# Calculated outward shift of the neighbours, maximum shift of a host atom and defect formation energy of point defects in crystals that contain aluminium

Below are the outward shift of the neighbours, maximum shift of a host atom and defect formation energy of 9 point defects in crystals that contain aluminium. All values were calculated at the PET-MAD-S 1.6 level with UPET 0.3.1.

```
crystal    crystal structure                                                                          defect  mean outward shift of neighbours (Å)  max. shift of a host atom (Å)  defect formation energy (eV)
TiNb2AlC2               P3m1                               Al-on-Ti antisite (6-fold site), cell of 48 atoms                                 −0.02                          0.024                         2.965
Ti2AlN              P6_3/mmc                                                    Ti vacancy, cell of 31 atoms                                  0.05                          0.073                         3.412
AlIn2P3                P-3m1                                                    In vacancy, cell of 23 atoms                                  0.07                          0.099                         2.824
TiTaAl4                 Amm2                                      Al vacancy (site 2 of 4), cell of 35 atoms                                 −0.03                          0.104                         1.583
Al2CuRh               P4/mmm                                                    Al vacancy, cell of 31 atoms                                 −0.03                          0.106                         1.657
ZrHfAl4C5                R3m                                       C vacancy (site 1 of 5), cell of 32 atoms                                  0.10                          0.108                         1.194
AlCuSeS                   Cm  S-on-Se antisite, −2.25% biaxial strain in the (11-20) plane, cell of 36 atoms                                 −0.01                          0.141                        −0.318
Al3Cu2Ir                Cmmm                                      Al vacancy (8-fold site), cell of 23 atoms                                 −0.06                          0.150                         1.401
GaAl3As4                P2/m                     Al-on-As antisite (next to 5 Al and 1 Ga), cell of 32 atoms                                  0.12                          0.318                         1.556
```

- There is a general tendency for the maximum shift of a host atom to be smaller in crystals whose defect formation energy is higher, with some departures.
- An exception is the Al-on-As antisite in GaAl3As4: its defect formation energy (1.556 eV) is higher than that of the C vacancy in ZrHfAl4C5 (1.194 eV), yet its maximum shift of a host atom (0.318 Å) is larger than that of the C vacancy in ZrHfAl4C5 (0.108 Å).
- With defect formation energies of 1.583 eV and 1.556 eV, the Al vacancy in TiTaAl4 and the Al-on-As antisite in GaAl3As4 hardly differ in this respect, whereas their maximum shifts of a host atom of 0.104 Å and 0.318 Å do.
- The highest defect formation energy in the table belongs to the Ti vacancy in Ti2AlN (3.412 eV), and the lowest to the S-on-Se antisite in AlCuSeS (−0.318 eV).

All defects considered are neutral. Their energies are given for atoms exchanged with the pure elements.